# Band gap and mean nearest-neighbour distance for a set of films that contain sulfur

Here are calculated values for 13 films that contain sulfur, covering band gap and mean nearest-neighbour distance, obtained with PBE using GPAW.

| crystal | crystal structure | film | band gap (eV) | mean nearest-neighbour distance (Å) |
|---|---|---|---|---|
| Ag2GeS3(010) | Cmc2_1 | 7.0 Å | 1.24 | 2.297 |
| CuAgS(010) | Cmcm | 13.7 Å | 0.45 | 2.299 |
| TiS2(001) | Fd-3m | 4.8 Å | 0.75 | 2.301 |
| LiGaS2(110) | I-42d | 4.0 Å | 3.11 | 2.356 |
| InCuSeS(11-20) | R3m | 4.0 Å | 1.40 | 2.364 |
| HfTiS4(010) | Pc | 18.6 Å | 0.70 | 2.416 |
| In2S3(10-11) | R-3c | 5.5 Å | 1.39 | 2.470 |
| ReTeS(001) | F-43m | 15.3 Å | 0.00 | 2.484 |
| ScInS3(10-10) | P6_3/mmc | 14.4 Å | 0.93 | 2.526 |
| Zr3Te2S(110) | – | 8 Å, Te at the surface | 0.00 | 2.596 |
| MgSnPb4S6(110) | P2/m | 7.2 Å | 1.41 | 2.602 |
| Rb2PtS2(100) | Immm | 5.5 Å | 0.00 | 2.685 |
| Ge4SnTe4S(010) | Cm | 4.2 Å | 0.87 | 2.706 |

Sorting by mean nearest-neighbour distance tells little about the band gap here, as the two do not appear to be related. LiGaS2(110) and InCuSeS(11-20) have nearly the same mean nearest-neighbour distance (2.356 Å and 2.364 Å), yet their band gap differs clearly, at 3.11 eV and 1.40 eV. Looking at the mean nearest-neighbour distance, the extremes are Ge4SnTe4S(010) at 2.706 Å and Ag2GeS3(010) at 2.297 Å.